### Films that contain silicon and their calculated ionisation energy and band gap

The table below lists the ionisation energy and band gap of 11 films that contain silicon, all of which were calculated with LAK in VASP. We took the crystal structures as relaxed earlier with r2SCAN.

```
crystal         crystal structure              film  ionisation energy (eV)  band gap (eV)
BSi2As(110)                 I-42d             3.6 Å                     4.9            0.4
SrGaSiH(11-20)               P3m1             8.3 Å                     4.1            0.8
BeSiAs2(110)                I-42d            15.1 Å                     5.5            0.8
Si2GeC(110)                 I-42d             3.5 Å                     5.1            0.9
Si3Sn(11-20)                 P3m1  10.0 Å, H-capped                     4.8            1.6
Si2Ge3Sn(100)              Pmn2_1   8.1 Å, H-capped                     4.8            1.7
Si5Ge(100)                   Imm2   5.8 Å, H-capped                     5.1            2.0
SiGeO4(010)                    Pc            21.2 Å                     8.4            3.5
SnSiO4(100)               P-42_1m             4.5 Å                     8.4            3.6
MgSiN2(010)                Pna2_1            16.2 Å                     5.7            3.6
SiO2(0001)                 P3_221             7.3 Å                     8.8            4.3
```

Of all the entries, SiO2(0001) shows the highest ionisation energy, namely 8.8 eV, and SrGaSiH(11-20) the lowest, namely 4.1 eV. On the whole, crystals with a higher ionisation energy also tend to have a larger band gap, although the trend is not without exceptions. Against this trend, BeSiAs2(110) combines a higher ionisation energy than Si2Ge3Sn(100) (5.5 eV versus 4.8 eV) with a band gap that is smaller (0.8 eV versus 1.7 eV). The mean ionisation energy of the 3 crystals that contain oxygen is 8.5 eV. The crystals that remain have a mean ionisation energy of 5.0 eV.